**Table of maximum zone-centre phonon frequency without LO shift, heat capacity at 300 K, elastic constant C44 and elastic constant C11 for crystals of two elements**

We calculated the maximum zone-centre phonon frequency without LO shift, heat capacity at 300 K, elastic constant C44 and elastic constant C11 of 15 crystals of two elements with PBEsol in Quantum ESPRESSO 7.5. The table reports the results.

```
crystal	structure	max. phonon at Γ, no LO shift (cm⁻¹)	isobaric heat capacity at 300 K (J/(K·mol of atoms))	C44 (GPa)	C11 (GPa)
NaPb3	Cu3Au type	146	25.9	17.4	50.54
SiO2	P4_32_12	1183	15.4	70.2	52.57
MgSe	wurtzite	288	23.0	13.7	68.87
YIn	CsCl type	133	25.3	50.4	72.80
LaH2	fluorite	963	12.8	47.8	92.07
GaSb	wurtzite	221	23.9	24.5	96.08
SrF2	fluorite	281	23.3	31.7	125.73
PdGe2	fluorite	175	24.8	8.3	127.01
ZrZn	CsCl type	180	24.3	78.0	155.32
BaPt2	cubic Laves	173	25.3	55.6	182.80
Al2Cu	I4/mcm	328	23.6	29.6	185.96
CdO	rock salt	254	22.9	46.3	214.65
GeC	zinc blende	662	16.5	192.7	326.26
OsO2	rutile	734	18.2	104.2	332.96
BP	wurtzite	808	14.7	133.7	412.69
```

The maximum zone-centre phonon frequency without LO shift and the heat capacity at 300 K broadly run in opposite directions. Compare Al2Cu with CdO. The maximum zone-centre phonon frequency without LO shift is 328 cm⁻¹ for Al2Cu and 254 cm⁻¹ for CdO. The heat capacity at 300 K, however, is 23.6 J/(K·mol of atoms) for Al2Cu and 22.9 J/(K·mol of atoms) for CdO, so it is higher for Al2Cu.